## Worked example: mean nearest-neighbour distance, surface energy and work function of films that contain palladium

In this example, 7 films that contain palladium are compared. Their mean nearest-neighbour distance, surface energy and work function were calculated with PBEsol, using the unnamed code.

```
crystal        crystal structure    film  mean nearest-neighbour distance (Å)  surface energy (J/m²)  work function (eV)
PdSnS(010)                Pca2_1   6.1 Å                                 2.40                    1.0                3.94
NiPdSi2(100)              Pmn2_1  10.2 Å                                 2.30                    1.8                4.76
PdSe2(010)                  Pa-3  12.0 Å                                 2.46                    0.4                4.83
MnCoNiPd(110)               Pmm2   4.2 Å                                 2.41                    2.0                4.89
NiPdSi(010)                 Amm2  16.9 Å                                 2.33                    1.8                4.96
PdSe(11-20)            NiAs type   5.7 Å                                 2.51                    0.6                4.97
MgPd2Pt5(100)             I4/mmm   5.8 Å                                 2.70                    2.2                5.22
```

The smallest mean nearest-neighbour distance in this set, 2.30 Å, belongs to NiPdSi2(100), and the largest mean nearest-neighbour distance, 2.70 Å, belongs to MgPd2Pt5(100). When the crystals are compared in pairs, the one with the larger work function usually also has the larger mean nearest-neighbour distance. Not all crystals follow the trend, as NiPdSi(010) and PdSe2(010) show. The work function is larger for NiPdSi(010) (4.96 eV versus 4.83 eV), but the mean nearest-neighbour distance of NiPdSi(010), 2.33 Å, is smaller than that of PdSe2(010), 2.46 Å.